## Computed elastic constant C44, elastic constant C33 and maximum zone-centre phonon frequency without LO shift for crystals of space group R3m

Calculations with MACE 0.3.16 at the MACE-MPA-0+D3(BJ) level yielded the elastic constant C44, elastic constant C33 and maximum zone-centre phonon frequency without LO shift reported below for 8 crystals of space group R3m.

| crystal | C44 (GPa) | C33 (GPa) | max. phonon at Γ, no LO shift (cm⁻¹) |
|---|---|---|---|
| Y2AlInN4 | 88 | 364.18 | 589.41 |
| MoTeSe | 14 | 63.66 | 298.11 |
| Mg5Zn3Se8 | 44 | 130.80 | 342.52 |
| MgZn3CdO5 | 28 | 213.68 | 566.18 |
| Sc2Al2InN5 | 126 | 449.86 | 683.25 |
| MgScGaO4 | 69 | 237.67 | 634.36 |
| Zn2Be3Cd2Te7 | 14 | 110.38 | 492.41 |
| Hg2PbI6 | 4 | 20.21 | 133.46 |

The maximum zone-centre phonon frequency without LO shift and the elastic constant C33 tend to increase together, so that crystals whose maximum zone-centre phonon frequency without LO shift is higher mostly show a higher elastic constant C33. Not all pairs follow the trend. For MgScGaO4, the maximum zone-centre phonon frequency without LO shift is higher than for Y2AlInN4 (634.36 cm⁻¹ against 589.41 cm⁻¹), while the elastic constant C33 of MgScGaO4 (237.67 GPa) is lower than that of Y2AlInN4 (364.18 GPa). The maximum zone-centre phonon frequency without LO shift is highest for Sc2Al2InN5 (683.25 cm⁻¹) and lowest for Hg2PbI6 (133.46 cm⁻¹).